Point defects in crystals that contain cadmium: maximum shift of a host atom and outward shift of the neighbours

6 point defects in crystals that contain cadmium are listed below with their maximum shift of a host atom and outward shift of the neighbours. All values were calculated with SevenNet-l3i5+D3(BJ) in SevenNet.

| crystal | crystal structure | defect | max. shift of a host atom (Å) | mean outward shift of neighbours (Å) |
|---|---|---|---|---|
| Lu4CdNi | F-43m | Cd vacancy, cell of 23 atoms | 0.0 | -0.015 |
| Cd6Se5S | R3 | S-on-Se antisite (site 2 of 3), cell of 24 atoms | 0.1 | -0.090 |
| ZnBe2CdO4 | Pm | Zn-on-Cd antisite, cell of 32 atoms | 0.2 | -0.161 |
| Cd3SeS2 | P3m1 | Se vacancy, cell of 23 atoms | 0.6 | -0.389 |
| Zn5CdS6 | P3m1 | S vacancy (site 1 of 6), cell of 35 atoms | 0.8 | -0.134 |
| Cd4Te3Se | P3m1 | Se vacancy, cell of 31 atoms | 1.2 | -0.298 |

The largest outward shift of the neighbours belongs to the Cd vacancy in Lu4CdNi, at -0.015 Å. The smallest outward shift of the neighbours belongs to the Se vacancy in Cd3SeS2, at -0.389 Å. Where the outward shift of the neighbours is larger, the maximum shift of a host atom is usually smaller. Compare the S vacancy in Zn5CdS6 and the Zn-on-Cd antisite in ZnBe2CdO4: outward shift of the neighbours -0.134 Å against -0.161 Å, maximum shift of a host atom 0.8 Å against 0.2 Å. Despite the larger outward shift of the neighbours, the S vacancy in Zn5CdS6 has the larger maximum shift of a host atom. Mean outward shift of the neighbours: -0.259 Å for the 3 crystals that contain selenium, -0.103 Å for the rest.